Calculations with PBEsol in GPAW supplied the lattice parameter a and bulk modulus for the 9 crystals of space group P3m1 that contain selenium listed here. The mean atomic mass in the table is not a result of the calculations. It follows directly from the chemical formula.

```
crystal     mean atomic mass (u)  a (Å)  bulk modulus (GPa)
Zn4TeSeS2                     67   3.96               65.79
Zn3HgSe2S2                    77   3.97               66.07
Ge2SnSe3                      83   4.00               49.58
LiInSe2                       70   4.18               31.44
ZnCd2Se3                      88   4.18               55.74
Zn2HgTe2Se                   111   4.28               49.95
ZnHgTeSe                     118   4.30               51.01
CdHgTeSe                     130   4.45               45.98
Hg2TeSe                      152   4.48               45.73
```

A higher mean atomic mass usually goes along with a larger lattice parameter a, although the pattern is not strict. The trend fails for Ge2SnSe3 against LiInSe2: Ge2SnSe3 leads in mean atomic mass (83 u against 70 u), but its lattice parameter a is smaller (4.00 Å against 4.18 Å).

Averaged over the 5 crystals that contain mercury, the lattice parameter a is 4.30 Å. For the remainder, the average is 4.08 Å. The largest lattice parameter a in the table belongs to Hg2TeSe (4.48 Å), the smallest to Zn4TeSeS2 (3.96 Å).